### Table of density of states near the Fermi level and defect formation energy for point defects in crystals that contain hafnium

This table holds calculated values of the density of states near the Fermi level and defect formation energy for 12 point defects in crystals that contain hafnium. All calculations used r2SCAN and were run in VASP.

| crystal | crystal structure | defect | DOS within 0.4 eV of the Fermi level (states/eV per atom) | defect formation energy (eV) |
|---|---|---|---|---|
| Zr2HfTiN4 | P4/mmm | Hf-on-Ti antisite, cell of 32 atoms | 0.34 | −0.335 |
| ZrHfTi2N4 | Pmmm | Hf-on-Zr antisite, cell of 32 atoms | 0.40 | −0.206 |
| HfTi3N4 | Pm-3m | Ti-on-Hf antisite, cell of 32 atoms | 0.41 | −0.117 |
| HfMoN2 | P-6m2 | Hf vacancy, cell of 35 atoms | 0.47 | 0.162 |
| Hf2InN | P6_3/mmc | Hf-on-In antisite, cell of 32 atoms | 0.40 | 0.668 |
| Hf2NbC3 | I4/mmm | Nb-on-Hf antisite, cell of 30 atoms | 0.24 | 0.933 |
| Hf2TaNbN4 | P3m1 | Hf vacancy (site 2 of 2), cell of 31 atoms | 0.28 | 2.618 |
| Hf2TiNb3N6 | P3m1 | Ti vacancy, cell of 47 atoms | 0.30 | 3.656 |
| ZrHf2TiC2N2 | P4/mmm | Ti vacancy, cell of 31 atoms | 0.19 | 4.149 |
| ZrHfTa2O8 | Pm | O vacancy (next to 1 Hf, 1 Ta and 2 Zr), cell of 23 atoms | 0.32 | 5.798 |
| Hf2TaNbC4 | C2/m | Hf vacancy (site 3 of 3), cell of 31 atoms | 0.21 | 6.551 |
| ZrHf2C3 | P-3m1 | Zr vacancy, cell of 23 atoms | 0.29 | 9.744 |

As a rule, the defect formation energy tends to be lower where the density of states near the Fermi level is higher. An example that does not fit is the O vacancy in ZrHfTa2O8, whose density of states near the Fermi level (0.32 states/eV per atom) is higher than that of the Nb-on-Hf antisite in Hf2NbC3 (0.24 states/eV per atom), although its defect formation energy (5.798 eV) is higher than that of the Nb-on-Hf antisite in Hf2NbC3 (0.933 eV). Splitting the table helps here: 8 crystals contain nitrogen, with a mean defect formation energy of 1.324 eV, while the other crystals average 5.756 eV. At the top of the range in defect formation energy sits the Zr vacancy in ZrHf2C3 with 9.744 eV, and at the bottom the Hf-on-Ti antisite in Zr2HfTiN4 with −0.335 eV.

Only neutral defects are considered, and any atom added or removed is exchanged with its pure element.